### Crystals that contain lanthanum: band gaps

The table below gives the band gaps of 9 crystals that contain lanthanum, calculated with LDA in Quantum ESPRESSO 7.5. Each structure had already been relaxed with r2SCAN, and these calculations were performed on the resulting geometries. The mean atomic mass is not a calculated result but follows directly from the chemical formula.

\begin{tabular}{lrrr}
\hline
crystal & structure & band gap (eV) & mean atomic mass (u) \\
\hline
La2Ti2O7 & Fd-3m & 2.83 & 44 \\
LaCo2B2 & I4/mmm & 0.00 & 56 \\
LaHfNO2 & I2\_12\_12\_1 & 2.37 & 73 \\
La2HSe2F & P-6m2 & 1.66 & 76 \\
La2MgO4 & I4/mmm & 2.34 & 52 \\
LaFe5 & P6/mmm & 0.00 & 70 \\
LaRhGe3 & I4mm & 0.00 & 92 \\
KLaZrTiO6 & I-4 & 2.58 & 41 \\
LaPd5 & P6/mmm & 0.00 & 112 \\
\hline
\end{tabular}

On balance, a higher mean atomic mass goes with a smaller band gap in this set. One departure from the trend involves La2HSe2F and LaCo2B2. The mean atomic mass is 76 u for La2HSe2F and 56 u for LaCo2B2, whereas the band gap is 1.66 eV and 0.00 eV respectively, so the band gap of La2HSe2F is larger despite its higher mean atomic mass. Averaged over the 4 crystals that contain oxygen, the band gap is 2.53 eV. For the remaining crystals the average is 0.33 eV.